This entry lists 10 films with (11-20) faces together with their mean nearest-neighbour distance and surface energy, which I obtained from PET-MAD-S 1.6 calculations in UPET 0.3.1.

```
crystal	crystal structure	film	mean nearest-neighbour distance (Å)	surface energy (J/m²)
GaIn2As3(11-20)	P3m1	6.3 Å	2.5363	0.6
AlCu(11-20)	WC type	5.6 Å	2.4697	1.3
In2TeC(11-20)	R3m	7.9 Å	2.3213	0.5
ScTaN2(11-20)	P6_3/mmc	7.6 Å	2.1031	3.1
TiNbC(11-20)	P3m1	7.6 Å	2.0789	3.2
AlIn2SbP2(11-20)	P-3m1	5.7 Å	2.6094	0.6
ThCu2(11-20)	P6/mmm	10.8 Å	2.6476	1.5
SnPb2Se3(11-20)	P-3m1	8.5 Å	2.8068	0.2
Pb2SeS(11-20)	R-3m	4.2 Å	2.7364	0.2
CaZn2As2(11-20)	P-3m1	8.4 Å	2.5562	0.7
```

The largest mean nearest-neighbour distance here belongs to SnPb2Se3(11-20), at 2.8068 Å. At the other end is TiNbC(11-20), with 2.0789 Å. Where the mean nearest-neighbour distance is larger, the surface energy tends to be lower, with some exceptions. ThCu2(11-20) does not fit this: its mean nearest-neighbour distance is larger than that of In2TeC(11-20) (2.6476 Å against 2.3213 Å), yet its surface energy is higher (1.5 J/m² against 0.5 J/m²).